Calculations with PBEsol in CP2K provided the density of states near the Fermi level and substitution energy of the 14 indium-doped crystals in the table.

```
crystal	crystal structure	defect	DOS within 0.4 eV of the Fermi level (states/eV per atom)	substitution energy (eV)
VMn	CsCl type	In-doped, cell of 32 atoms	0.5	2.29
Hf2Ge	I4/mcm	In-doped, cell of 24 atoms	0.5	1.82
CoNiSi4	R-3m	In-doped, cell of 24 atoms	0.2	1.58
NiPtSi	P-62m	In-doped, cell of 27 atoms	0.4	1.40
WSiGe	I4mm	In-doped, cell of 27 atoms	0.2	1.12
Hf2Al3Cu	R-3m	In-doped, cell of 24 atoms	0.7	0.88
PtSb2	Pa-3	In-doped, cell of 24 atoms	0.3	0.65
YSi2	P6/mmm	In-doped, cell of 24 atoms	0.5	0.63
Ge2Sn	P3m1	In-doped, cell of 24 atoms	0.1	0.17
Si3GeC2	Pmm2	In-doped, cell of 24 atoms	0.1	0.08
Ti2SnC	P6_3/mmc	In-doped, +1.6% biaxial strain in the (0001) plane, cell of 32 atoms	0.5	-0.03
AuPdSn8	C222	In-doped, cell of 30 atoms	0.4	-0.06
AgSnSe2	R-3m	In-doped, cell of 28 atoms	0.3	-0.14
Ba3LiN	P6_3/mmc	In-doped, cell of 30 atoms	0.7	-0.87
```

Sorting the crystals by density of states near the Fermi level does not produce any clear ordering in substitution energy. With 2.29 eV, the substitution energy of In-doped VMn is the highest in the set. With −0.87 eV, that of In-doped Ba3LiN is the lowest. The 4 crystals that contain tin have a mean substitution energy of −0.01 eV, compared with 0.96 eV for the others. Only neutral defects are considered, with the pure elements as reservoirs for the exchanged atoms.